# Computed band gap, shear modulus, volume per atom and density of selected crystals of two elements

Using BLYP in SIESTA 5.4.2, I worked out the band gap, shear modulus, volume per atom and density for 6 crystals of two elements, and these calculated values make up the table below.

```
crystal,structure,band gap (eV),shear modulus (GPa),volume per atom (Å³),density (g/cm³)
LiMg,CsCl type,0.000,18.4,20.5,1.27
CoRu,NiAs type,0.000,105.9,13.1,10.17
Si3N4,I-43d,4.051,153.2,10.1,3.30
MgF2,fluorite,6.059,48.2,10.7,3.22
SrF2,fluorite,6.644,32.4,17.3,4.02
CaF2,fluorite,7.008,36.2,14.4,3.01
```

Looking at the shear modulus, the two ends of the range are Si3N4 at 153.2 GPa and LiMg at 18.4 GPa. The data suggest that the volume per atom tends to decrease as the shear modulus increases, even if not every crystal follows this.

CoRu and MgF2 are a case where the tendency fails, since CoRu has the higher shear modulus (105.9 GPa compared with 48.2 GPa) but a volume per atom that is larger (13.1 Å³ compared with 10.7 Å³). If the table is split into the 3 crystals that contain fluorine and the remainder, the mean shear modulus is 38.9 GPa for the first group and 92.5 GPa for the second.